## Minimum direct gap, effective electron mass and effective hole mass of crystals that contain titanium

The minimum direct gap, effective electron mass and effective hole mass were calculated for 17 crystals that contain titanium. The method is LDA. The program is GPAW. The mean atomic mass comes from the formula, not from the calculations.

| crystal | minimum direct gap (eV) | electron mass (mₑ) | mean atomic mass (u) | hole mass (mₑ) |
|---|---|---|---|---|
| Ba2TiPbO6 (Amm2) | 1.47 | 0.454 | 63 | 0.67 |
| TiZnTeO6 (Cm) | 1.97 | 0.493 | 37 | 1.45 |
| TiO2 (I4_1/amd) | 2.44 | 0.538 | 27 | 1.37 |
| Ba2ZrTiO6 (Fm-3m) | 2.36 | 0.559 | 51 | 1.14 |
| TiCoP (half-Heusler) | 2.26 | 0.560 | 46 | 1.37 |
| TiGeO4 (Cmmm) | 1.22 | 0.561 | 31 | 1.63 |
| Sr3HfTi2O9 (P-3m1) | 2.50 | 0.566 | 45 | 1.15 |
| TiRhAs (half-Heusler) | 1.85 | 0.575 | 75 | 0.59 |
| Ti3SnO8 (C2/m) | 1.66 | 0.725 | 33 | 2.22 |
| TiNiSi (half-Heusler) | 1.25 | 0.843 | 45 | 1.18 |
| TiPdSn (half-Heusler) | 1.30 | 0.868 | 91 | 0.91 |
| TiNiGe (half-Heusler) | 1.35 | 0.872 | 60 | 0.88 |
| SrCaZrTiO6 (P-42c) | 2.85 | 1.047 | 36 | 1.11 |
| Sr3Ti2SnO9 (P-3m1) | 2.75 | 1.115 | 41 | 1.08 |
| Mg2TiGeO6 (R3) | 3.36 | 1.363 | 27 | 1.56 |
| TiCoBi (half-Heusler) | 1.69 | 1.991 | 105 | 0.67 |
| ZrTiMn2O6 (R3) | 1.05 | 2.140 | 34 | 2.45 |

The minimum direct gap is largest for Mg2TiGeO6 (3.36 eV) and smallest for ZrTiMn2O6 (1.05 eV). There is no clear link between the mean atomic mass and the minimum direct gap here.